Mean nearest-neighbour distance and refractive index at 193 nm, computed for crystals that contain cadmium

Listed are 10 crystals that contain cadmium. For each, mean nearest-neighbour distance and refractive index at 193 nm were calculated with r2SCAN, using VASP 6.6.1.

```
crystal	structure	mean nearest-neighbour distance (Å)	refractive index at 193 nm
CdCu2SiTe4	Aem2	2.595	1.70
CdCu2SiTe4	I-4	2.600	1.71
NaCdF3	cubic perovskite	2.366	1.53
CdSnSe	Cmme	2.867	0.66
CsCdF3	cubic perovskite	2.430	1.85
CdCN2	R-3m	1.517	1.93
CdHg3S4	Pm-3m	2.757	1.23
Cd2Cu2AsP	P-6m2	2.537	1.10
CdTe	P3_121	2.870	1.19
GaCd2AgO4	Ama2	1.993	1.87
```

The largest value of refractive index at 193 nm belongs to CdCN2 (1.93), the smallest to CdSnSe (0.66). Crystals with a higher refractive index at 193 nm tend to have a smaller mean nearest-neighbour distance. The tendency does not hold for CdCu2SiTe4 (I-4) compared with NaCdF3. Although CdCu2SiTe4 (I-4) has the higher refractive index at 193 nm (1.71, against 1.53 for NaCdF3), its mean nearest-neighbour distance of 2.600 Å is larger than the 2.366 Å of NaCdF3.